### Refractive index at 589 nm with excitons and exciton binding energy of crystals that contain barium

The following table collects calculated refractive index at 589 nm with excitons and exciton binding energy for 10 crystals that contain barium. We obtain them with HSE06+BSE in VASP. Before these calculations, the crystal structures were relaxed with HSE06. The mean atomic mass in the table follows from the formula rather than from the calculations.

| crystal | refractive index at 589 nm, with excitons | binding energy of the lowest direct exciton (eV) | mean atomic mass (u) |
|---|---|---|---|
| Ba3Zr2PbO9 (P-3m1) | 2.3 | 0.7 | 63.0 |
| Ba2TaAlO6 (Fm-3m) | 2.1 | 1.0 | 57.9 |
| Ba2ZrTiO6 (Cmcm) | 2.3 | 0.7 | 51.0 |
| BaSrZr2O6 (Imm2) | 2.2 | 0.5 | 50.3 |
| BaTiO3 (Amm2) | 2.4 | 0.5 | 46.6 |
| BaSnF6 (R-3m) | 1.6 | 2.2 | 46.3 |
| Ba2Al3InO8 (P3) | 1.8 | 0.9 | 42.7 |
| BaGeF6 (R-3m) | 1.6 | 2.3 | 40.5 |
| Ba2Al3GaO8 (P3) | 1.8 | 0.8 | 39.5 |
| BaSiF6 (R-3m) | 1.5 | 1.7 | 34.9 |

The lowest refractive index at 589 nm with excitons belongs to BaSiF6 (1.5), the highest refractive index at 589 nm with excitons to BaTiO3 (2.4). When we move to crystals whose refractive index at 589 nm with excitons is higher, the exciton binding energy mostly becomes smaller. Compare Ba3Zr2PbO9 with BaSrZr2O6: the refractive index at 589 nm with excitons is 2.3 for Ba3Zr2PbO9 and 2.2 for BaSrZr2O6, while the exciton binding energy is 0.7 eV and 0.5 eV. So the crystal with the higher refractive index at 589 nm with excitons here has the larger exciton binding energy. If we average over the 7 crystals that contain oxygen, we obtain a refractive index at 589 nm with excitons of 2.1. The remaining crystals give 1.6.

The results do not tell us whether each of these crystals can be made. Some are known only on paper.